The table lists the electron–phonon coupling constant, basal-plane phonon-limited resistivity at 300 K and lattice parameter a of 8 crystals of space group P-62m that contain germanium, calculated with r2SCAN in the unnamed code.

| crystal | electron–phonon coupling λ | basal-plane phonon-limited resistivity at 300 K (μΩ cm) | a (Å) |
|---|---|---|---|
| ScRuGe | 0.37 | 1125.94 | 6.9514 |
| Ti6Si2Ge | 0.33 | 103.90 | 6.8988 |
| Ti2Ge | 0.23 | 93.65 | 6.9287 |
| ZrTiGe | 0.20 | 85.12 | 7.0950 |
| Zr3Ti3SiGe2 | 0.25 | 80.25 | 7.0440 |
| ScNiGe | 0.29 | 38.63 | 6.3582 |
| Ni2Ge | 0.24 | 19.83 | 6.4442 |
| Cu2Ge | 0.49 | 17.15 | 7.0317 |

Of the crystals in the table, ZrTiGe has the largest lattice parameter a (7.0950 Å) and ScNiGe has the smallest lattice parameter a (6.3582 Å). No clear connection between the lattice parameter a and the electron–phonon coupling constant can be read from this table. ScRuGe and Ti2Ge have nearly the same lattice parameter a (6.9514 Å and 6.9287 Å), but clearly different values of electron–phonon coupling constant: 0.37 and 0.23.